**The Fermi velocity and density of states near the Fermi level of crystals of space group P4mm**

Using FLEUR and PBEsol, we calculated the Fermi velocity and density of states near the Fermi level for 16 crystals of space group P4mm, and the table shows the results. One property here is not a result of the calculations at all: the mean atomic mass follows from the formula alone.

```
crystal   mean Fermi velocity (×10⁵ m/s)  DOS within 0.2 eV of the Fermi level (states/eV per atom)  mean atomic mass (u)
Pt2SiGe                              7.8                                                        0.2                   123
Pd2SiGe                              7.5                                                        0.2                    78
NiPtSiGe                             6.1                                                        0.3                    89
AlGaNiPd                             8.0                                                        0.4                    65
AlCoIrW                              4.5                                                        0.4                   115
InNi2Bi                              5.2                                                        0.4                   110
AlGaCoPd                             5.2                                                        0.5                    66
TaAlCoRu                             3.0                                                        0.6                    92
CoPdSiGe                             3.2                                                        0.6                    67
TiAlCuAg                             3.6                                                        0.7                    62
CoRuSiGe                             2.4                                                        0.7                    65
TiCuAgW                              3.1                                                        0.8                   101
CdFeNiPb                             2.7                                                        0.9                   109
HfFeCoNi                             2.3                                                        0.9                    88
Cu2PtRh                              2.9                                                        1.2                   106
AlCoCuRu                             2.5                                                        1.2                    63
```

A higher density of states near the Fermi level mostly comes with a lower Fermi velocity. Not every crystal fits. Cu2PtRh has a density of states near the Fermi level of 1.2 states/eV per atom and CoRuSiGe one of 0.7 states/eV per atom, so the density of states near the Fermi level of Cu2PtRh is higher. Yet the Fermi velocity of Cu2PtRh is higher: 2.9 ×10⁵ m/s against 2.4 ×10⁵ m/s. Of all the crystals here, AlGaNiPd has the highest Fermi velocity (8.0 ×10⁵ m/s) and HfFeCoNi the lowest (2.3 ×10⁵ m/s). Averaged over the 3 crystals that contain ruthenium, the Fermi velocity is 2.6 ×10⁵ m/s. Averaged over all the others, it is 4.8 ×10⁵ m/s.

Calculations like these cannot tell us whether all of these crystals can actually be made, and some of them exist only on paper.